### The density of states near the Fermi level and shear modulus of crystals that contain iron

Each of the 6 crystals that contain iron in the table has its density of states near the Fermi level and shear modulus from a calculation with rev-vdW-DF2, run in VASP 6.6.1.

```
crystal  structure  DOS within 0.2 eV of the Fermi level (states/eV per atom)  shear modulus (GPa)
FeBr2    CdI2 type                                                        0.9                12.81
FeCl2         R-3m                                                        0.8                14.22
FeCoTe2      P-4m2                                                        0.7                26.32
Fe2SeS        P4mm                                                        0.6                27.66
CdFeO2      P4/mmm                                                        0.6                45.06
FeRu2Sn    Heusler                                                        0.6                91.01
```

FeRu2Sn has the highest shear modulus in the table, 91.01 GPa, and FeBr2 has the lowest, at 12.81 GPa. The shear modulus and the density of states near the Fermi level tend to move in opposite directions: a higher shear modulus usually comes with a lower density of states near the Fermi level.